**Crystals that contain boron and their volume per atom, density and minimum direct gap**

Below you'll find volume per atom, density and minimum direct gap for 10 crystals that contain boron. These are calculated values. I used VASP 6.6.1 with HSE06. The mean atomic mass only depends on the formula. It isn't one of the calculated values.

| crystal | structure | volume per atom (Å³) | density (g/cm³) | mean atomic mass (u) | minimum direct gap (eV) |
|---|---|---|---|---|---|
| BP | wurtzite | 11.54 | 3.0 | 21 | 3.64 |
| ScBN2 | R3m | 9.97 | 3.5 | 21 | 3.97 |
| Ga2B3N5 | Cm | 7.77 | 5.2 | 24 | 5.11 |
| GaBN2 | P-4m2 | 8.33 | 5.4 | 27 | 4.89 |
| B8SbAsP6 | Amm2 | 12.45 | 3.9 | 29 | 1.84 |
| InBN2 | R3m | 10.44 | 6.1 | 38 | 2.05 |
| Ga2BP3 | Imm2 | 17.02 | 4.0 | 41 | 1.92 |
| BAs | zinc blende | 13.57 | 5.2 | 43 | 4.15 |
| In2BP3 | Imm2 | 20.05 | 4.6 | 56 | 1.33 |
| AlAg2BSe4 | I-4 | 21.87 | 5.4 | 71 | 2.45 |

If you sort by mean atomic mass, the volume per atom mostly rises along with it. A higher mean atomic mass tends to mean a larger volume per atom. BP and GaBN2 are a counterexample. With 27 u against 21 u, GaBN2 has the higher mean atomic mass. But its volume per atom is smaller: 8.33 Å³, against 11.54 Å³ for BP. The mean volume per atom is 9.13 Å³ for the 4 crystals that contain nitrogen. For all others it is 16.08 Å³.